## Density, density of states near the Fermi level and volume per atom across crystals that contain lead

What follows is a table of 8 crystals that contain lead, each given with its density, density of states near the Fermi level and volume per atom. None of these figures was measured: they come from calculations with vdW-DF-cx, carried out in SIESTA.

| crystal | density (g/cm³) | DOS within 0.2 eV of the Fermi level (states/eV per atom) | volume per atom (Å³) |
|---|---|---|---|
| ZrCuPb2 (P4/nmm) | 11.0 | 0.53 | 21.515 |
| LiZrPb2 (P4/nmm) | 9.4 | 0.57 | 22.628 |
| TiTaPb2O6 (P4/mmm) | 9.6 | 0.29 | 12.831 |
| Cd2Pb (antifluorite) | 8.4 | 0.31 | 28.612 |
| ZnCu2PbSe4 (I-42m) | 6.0 | 0.35 | 24.573 |
| Pt5SnPb (P4/mmm) | 16.9 | 0.29 | 18.241 |
| Au2PbP2 (Cmcm) | 10.5 | 0.34 | 21.054 |
| LiLaPbP2 (Pmmm) | 6.3 | 0.29 | 21.788 |

The volume per atom ranges from 12.831 Å³ for TiTaPb2O6 to 28.612 Å³ for Cd2Pb. Crystals with a larger volume per atom tend, on the whole, to have a lower density.

The tendency does not hold everywhere. For ZrCuPb2, the volume per atom is 21.515 Å³, above the 12.831 Å³ of TiTaPb2O6, but the density of ZrCuPb2, 11.0 g/cm³, is higher than that of TiTaPb2O6, 9.6 g/cm³. Density is the mean atomic mass divided by the volume per atom. For ZrCuPb2 the mean atomic mass is 142 u, while for TiTaPb2O6 it is 74 u, and this difference more than compensates for the larger volume per atom of ZrCuPb2, making it the denser crystal. Similar volumes per atom of 21.515 Å³ and 21.788 Å³ conceal a clear difference in density between ZrCuPb2 and LiLaPbP2: 11.0 g/cm³ compared with 6.3 g/cm³.